## Results for films that contain cobalt: mean nearest-neighbour distance and surface energy

For 11 films that contain cobalt, I calculated the mean nearest-neighbour distance and surface energy with PET-OMat-S as implemented in UPET 0.3.1. The results are collected in the following table.

| crystal | crystal structure | film | mean nearest-neighbour distance (Å) | surface energy (J/m²) |
|---|---|---|---|---|
| Co2CuPt(110) | Pmmm | 4.2 Å | 2.464 | 1.636 |
| Co3Se4(001) | C2/m | 10.6 Å | 2.300 | 1.029 |
| SrCo2As2(101) | I4/mmm | 7.5 Å | 2.444 | 0.810 |
| CoNiAs2(001) | Pnnm | 3.6 Å | 2.323 | 0.544 |
| Al2Co(001) | I4/mmm | 4.1 Å | 2.518 | 1.285 |
| CoNiB2(100) | Pmn2_1 | 5.9 Å | 1.930 | 2.705 |
| CoAg(11-20) | R-3m | 6.8 Å | 2.509 | 1.070 |
| ZnFeCo2(110) | P4/mmm | 8.1 Å | 2.414 | 2.006 |
| MnCoNi2(110) | Pmmm | 4.1 Å | 2.418 | 1.896 |
| CoOsSb4(110) | P2/m | 8.5 Å | 2.525 | 0.809 |
| ScHfCo2(110) | Heusler | 8.9 Å | 2.601 | 1.590 |

In this set, the mean nearest-neighbour distance is largest for ScHfCo2(110) and smallest for CoNiB2(100). Within this set, the surface energy and the mean nearest-neighbour distance vary without any evident connection.